For this table we took 9 point defects in crystals that contain germanium and ran PBEsol calculations in Quantum ESPRESSO to get their maximum shift of a host atom, maximum gap near the Fermi level, outward shift of the neighbours and defect formation energy.

```json
[
  {"crystal": "Si7Ge", "crystal structure": "Cm", "defect": "Ge-on-Si antisite (site 3 of 7), cell of 32 atoms", "max. shift of a host atom (Å)": 0.04, "max. gap near the Fermi level (eV)": 0.463, "mean outward shift of neighbours (Å)": 0.04, "defect formation energy (eV)": 0.051},
  {"crystal": "Si2Ge3SnN8", "crystal structure": "Imm2", "defect": "Ge vacancy (6-fold site), cell of 27 atoms", "max. shift of a host atom (Å)": 0.19, "max. gap near the Fermi level (eV)": 1.638, "mean outward shift of neighbours (Å)": 0.14, "defect formation energy (eV)": 7.725},
  {"crystal": "Si3Ge3N8", "crystal structure": "R-3m", "defect": "Ge-on-Si antisite (4-fold site), cell of 28 atoms", "max. shift of a host atom (Å)": 0.08, "max. gap near the Fermi level (eV)": 1.827, "mean outward shift of neighbours (Å)": 0.07, "defect formation energy (eV)": 2.000},
  {"crystal": "Zr3GeO8", "crystal structure": "I-42m", "defect": "Zr vacancy (4-fold site), cell of 23 atoms", "max. shift of a host atom (Å)": 0.26, "max. gap near the Fermi level (eV)": 3.728, "mean outward shift of neighbours (Å)": 0.06, "defect formation energy (eV)": 16.806},
  {"crystal": "ZnGeN2", "crystal structure": "R3m", "defect": "N vacancy (next to 3 Ge and 1 Zn), cell of 27 atoms", "max. shift of a host atom (Å)": 0.08, "max. gap near the Fermi level (eV)": 0.564, "mean outward shift of neighbours (Å)": -0.04, "defect formation energy (eV)": 2.584},
  {"crystal": "CsGeIBr2", "crystal structure": "Amm2", "defect": "Br-on-I antisite, cell of 30 atoms", "max. shift of a host atom (Å)": 0.14, "max. gap near the Fermi level (eV)": 0.468, "mean outward shift of neighbours (Å)": -0.09, "defect formation energy (eV)": -0.393},
  {"crystal": "Ge3N4", "crystal structure": "P6_3/m", "defect": "N vacancy (site 1 of 2), cell of 27 atoms", "max. shift of a host atom (Å)": 0.11, "max. gap near the Fermi level (eV)": 1.414, "mean outward shift of neighbours (Å)": -0.11, "defect formation energy (eV)": 2.592},
  {"crystal": "Si5Ge9", "crystal structure": "R3m", "defect": "Si-on-Ge antisite (site 7 of 9), cell of 42 atoms", "max. shift of a host atom (Å)": 0.04, "max. gap near the Fermi level (eV)": 0.361, "mean outward shift of neighbours (Å)": -0.04, "defect formation energy (eV)": -0.047},
  {"crystal": "GeSn3O8", "crystal structure": "Immm", "defect": "O vacancy (site 3 of 3), cell of 23 atoms", "max. shift of a host atom (Å)": 0.18, "max. gap near the Fermi level (eV)": 0.893, "mean outward shift of neighbours (Å)": -0.03, "defect formation energy (eV)": 3.875}
]
```

We saw defect formation energy follow maximum shift of a host atom in the main, so that a larger maximum shift of a host atom usually went with a higher defect formation energy. Take the Br-on-I antisite in CsGeIBr2 and the Ge-on-Si antisite in Si3Ge3N8. The Br-on-I antisite in CsGeIBr2 had a larger maximum shift of a host atom (0.14 Å vs. 0.08 Å) but a lower defect formation energy (-0.393 eV vs. 2.000 eV), which went against the trend. Each defect was neutral, and its energy counted atoms as exchanged with the pure elements.